# Calculated maximum atomic spin moments of crystals that contain manganese

For 15 crystals that contain manganese, the maximum atomic spin moments were calculated with PBE using VASP. The results are tabulated below. The geometries came from an earlier relaxation with PBEsol. The mean atomic mass column followed directly from each formula and was not calculated.

\begin{tabular}{lrrr}
\hline
crystal & structure & mean atomic mass (u) & max. spin moment of an atom (μB) \\
\hline
MnFe3Co4B4 & Amm2 & 41.8 & 1.805 \\
V2Mn2SiGe & P4mm & 52.1 & 1.815 \\
MnAl2B6 & C2/m & 19.3 & 2.110 \\
Mn3NiN & Pm-3m & 47.5 & 2.179 \\
BaMnO3 & P6\_3/mmc & 48.1 & 2.693 \\
MnCo2MoP2 & Pmn2\_1 & 55.1 & 2.736 \\
MnFeCo2 & P4/mmm & 57.2 & 2.899 \\
MnCoNi2 & F-43m & 57.8 & 2.982 \\
MnPtTe2 & Pmma & 126.3 & 3.151 \\
Mn2AlAu & P4/mmm & 83.5 & 3.390 \\
NaMnO2 & C2/m & 27.5 & 3.515 \\
Mn2TeS & Cm & 67.4 & 3.761 \\
Mn2FePd4Pt & Pmm2 & 98.3 & 3.869 \\
Ba2Mn2As2O & P6\_3/mmc & 78.6 & 4.086 \\
MnZnTe2 & P-4m2 & 93.9 & 4.200 \\
\hline
\end{tabular}

Crystals with a higher mean atomic mass mostly had a larger maximum atomic spin moment as well. Against this, MnCo2MoP2 had a higher mean atomic mass than NaMnO2 (55.1 u and 27.5 u), while its maximum atomic spin moment was smaller (2.736 μB and 3.515 μB). A further departure was recorded for MnPtTe2 relative to Ba2Mn2As2O. Its mean atomic mass was higher (126.3 u against 78.6 u), and its maximum atomic spin moment was nevertheless smaller (3.151 μB against 4.086 μB). Across the table, the maximum atomic spin moment ranged from 1.805 μB for MnFe3Co4B4 to 4.200 μB for MnZnTe2.

Not all of these crystals are necessarily obtainable in practice, and some are purely hypothetical. Calculations of this kind did not settle that question.